What follows is a set of 10 sheets that contain selenium, with the mean nearest-neighbour distance, electron affinity and minimum direct gap of each worked out by calculation with PBE in CP2K 2026.2.

```json
[
  {"crystal": "MgSc2Se4", "mean nearest-neighbour distance (Å)": 2.567, "electron affinity (eV)": 4.22, "minimum direct gap (eV)": 1.855},
  {"crystal": "WMoSeS3", "mean nearest-neighbour distance (Å)": 2.435, "electron affinity (eV)": 4.00, "minimum direct gap (eV)": 1.683},
  {"crystal": "Y2Te2Se", "mean nearest-neighbour distance (Å)": 2.989, "electron affinity (eV)": 4.56, "minimum direct gap (eV)": 1.627},
  {"crystal": "ZnAl2Se4", "mean nearest-neighbour distance (Å)": 2.420, "electron affinity (eV)": 3.69, "minimum direct gap (eV)": 1.159},
  {"crystal": "Zr2PtSe6", "mean nearest-neighbour distance (Å)": 2.613, "electron affinity (eV)": 4.80, "minimum direct gap (eV)": 1.025},
  {"crystal": "Bi4Sb2Se9", "mean nearest-neighbour distance (Å)": 2.892, "electron affinity (eV)": 5.28, "minimum direct gap (eV)": 0.799},
  {"crystal": "In2Se3", "mean nearest-neighbour distance (Å)": 2.747, "electron affinity (eV)": 5.70, "minimum direct gap (eV)": 0.679},
  {"crystal": "Zr4TeSe4S3", "mean nearest-neighbour distance (Å)": 2.637, "electron affinity (eV)": 5.32, "minimum direct gap (eV)": 0.426},
  {"crystal": "TaRhSe4", "mean nearest-neighbour distance (Å)": 2.523, "electron affinity (eV)": 4.93, "minimum direct gap (eV)": 0.197},
  {"crystal": "HfTiSe4", "mean nearest-neighbour distance (Å)": 2.608, "electron affinity (eV)": 5.46, "minimum direct gap (eV)": 0.155}
]
```

Where the minimum direct gap is larger, the electron affinity is usually smaller. One pair that breaks the pattern is MgSc2Se4 and ZnAl2Se4. Although MgSc2Se4 has a larger minimum direct gap (1.855 eV, compared with 1.159 eV for ZnAl2Se4), its electron affinity is larger (4.22 eV, compared with 3.69 eV). No crystal in the table has a minimum direct gap above that of MgSc2Se4, which comes to 1.855 eV, and none falls below that of HfTiSe4, at 0.155 eV.